Calculations with PBE, carried out in VASP, give the band gap, electron affinity and mean nearest-neighbour distance of the 11 films with (001) faces that contain oxygen listed below.

| crystal | crystal structure | film | band gap (eV) | electron affinity (eV) | mean nearest-neighbour distance (Å) |
|---|---|---|---|---|---|
| NaLuO2(001) | I4_1/amd | 5.0 Å | 2.798 | 1.8 | 2.19 |
| ScTaO4(001) | P2/c | 10.3 Å | 3.296 | 3.4 | 1.94 |
| MgSiO3(001) | C2/m | 11.1 Å | 2.553 | 3.5 | 1.70 |
| ScInO3(001) | C2/m | 6.6 Å | 2.479 | 3.9 | 2.12 |
| TiO2(001) | P2_1/c | 5.0 Å | 2.809 | 4.6 | 1.82 |
| MgGeO3(001) | C2/c | 7.7 Å | 1.755 | 4.7 | 1.80 |
| ZnWO4(001) | P2/c | 7.5 Å | 2.742 | 4.8 | 1.85 |
| ZnP2O6(001) | C2/c | 9.5 Å | 2.418 | 4.8 | 1.58 |
| TaNO(001) | P2_1/c | 7.7 Å | 1.920 | 4.9 | 1.95 |
| ZnSnO3(001) | C2/m | 15.3 Å | 1.613 | 6.1 | 1.99 |
| SnO2(001) | Pa-3 | 10.3 Å | 0.530 | 6.8 | 2.06 |

At one end of the range lies ScTaO4(001), with a band gap of 3.296 eV. At the other lies SnO2(001), with 0.530 eV. On the whole, a larger electron affinity goes with a smaller band gap in this table. For TiO2(001) and MgSiO3(001) the tendency does not hold. With 4.6 eV, the electron affinity of TiO2(001) is larger than the 3.5 eV of MgSiO3(001), yet its band gap, 2.809 eV, is larger than 2.553 eV.